## Computed minimum direct gaps for a set of crystals that contain fluorine

Here the calculated minimum direct gaps are shown for 10 crystals that contain fluorine. The values come from GLLB-SC calculations carried out in GPAW. The calculations start from structures that were relaxed earlier with r2SCAN. No calculation is involved in the mean atomic mass, which is obtained from the formula.

```
crystal	minimum direct gap (eV)	mean atomic mass (u)
AlF3 (R-3c)	13.71	20.99
KMgF3 (cubic perovskite)	13.34	24.08
MgF2 (rutile)	12.80	20.77
CaSnF6 (Fm-3m)	10.39	34.10
CaZnF4 (I4_1/a)	9.37	30.24
BaBrF (P4/nmm)	8.46	78.74
BaTeF6 (Fdd2)	8.27	47.36
BaMgBr2F2 (Cm)	7.31	59.91
Cd2HgF6 (P-3m1)	4.48	59.93
Ga4As3F3 (Cm)	1.57	56.07
```

Across most of the table, the crystals with a larger minimum direct gap are the ones with a lower mean atomic mass. One exception is BaBrF compared with Ga4As3F3: its minimum direct gap is larger, 8.46 eV against 1.57 eV, but its mean atomic mass of 78.74 u is higher than the 56.07 u of Ga4As3F3. At 13.71 eV, the minimum direct gap of AlF3 is the largest in this set, while Ga4As3F3 has the smallest minimum direct gap, 1.57 eV.